## Results for sheets that contain selenium: minimum direct gap and effective electron mass

For 15 sheets that contain selenium, the minimum direct gap and effective electron mass were calculated with r2SCAN+D3(BJ) using VASP. The results are tabulated below.

| crystal | form | minimum direct gap (eV) | electron mass (mₑ) |
|---|---|---|---|
| Bi2Se3 | 3 layers | 0.8 | 0.1 |
| Sb6Te4Se4S | 2 layers | 0.6 | 0.1 |
| Sb4Te4SeS | single layer | 1.0 | 0.1 |
| In6TeSe2S3 | 2 layers | 1.6 | 0.2 |
| Hg3AsSe3SI | 3 layers | 1.0 | 0.3 |
| ZrHf3Se3S5 | single layer | 1.2 | 0.4 |
| Zr2Se3S | 2 layers | 0.9 | 0.4 |
| Mo4Se5S3 | single layer | 1.6 | 0.5 |
| WMoTeSe3 | 2 layers | 1.4 | 0.5 |
| MoTeSe | 4 layers | 1.3 | 0.6 |
| ScSiSe3 | 2 layers | 1.6 | 0.6 |
| Hf2Sn2Se5S3 | single layer | 1.6 | 0.6 |
| Pt2Sn2SeS7 | 2 layers | 1.7 | 0.8 |
| Nb2SeS3Br4 | 3 layers | 1.5 | 1.0 |
| HfSn2SeS5 | 2 layers | 1.6 | 1.1 |

Pt2Sn2SeS7 had the largest minimum direct gap, at 1.7 eV, and Sb6Te4Se4S the smallest, at 0.6 eV. The minimum direct gap mostly rose with the effective electron mass across the table. MoTeSe and In6TeSe2S3 went against this tendency. MoTeSe had the larger effective electron mass (0.6 mₑ against 0.2 mₑ), yet its minimum direct gap (1.3 eV) was smaller than that of In6TeSe2S3 (1.6 eV). Averaged over the 3 crystals that contain tin, the minimum direct gap was 1.6 eV, against 1.2 eV for the rest.